Mean nearest-neighbour distance and band gap for films that contain phosphorus

The table lists the mean nearest-neighbour distance and band gap of 8 films that contain phosphorus, calculated with PBEsol in GPAW 26.7.0.

```
crystal,crystal structure,film,mean nearest-neighbour distance (Å),band gap (eV)
SrSnP(001),–,"9 Å, Sn at the surface",2.6223,0.000
SnP(100),–,"12 Å, Sn at the surface",2.5922,0.000
NbP(110),I4_1md,10.6 Å,2.4668,0.000
TaP(110),I4_1md,7.0 Å,2.4455,0.000
Al3As2P(010),Imm2,6.0 Å,2.4027,0.383
VP(10-10),NiAs type,8.0 Å,2.3271,0.000
AlBP2(11-20),R3m,5.3 Å,2.0078,0.591
B2PN(11-20),R3m,5.8 Å,1.5727,1.085
```

Crystals with a larger mean nearest-neighbour distance mostly have a smaller band gap. This does not hold for Al3As2P(010) and VP(10-10). The mean nearest-neighbour distance of Al3As2P(010), 2.4027 Å, exceeds the 2.3271 Å of VP(10-10), but the band gap of Al3As2P(010) is larger: 0.383 eV against 0.000 eV. Of all entries, SrSnP(001) has the largest mean nearest-neighbour distance and B2PN(11-20) the smallest: 2.6223 Å and 1.5727 Å.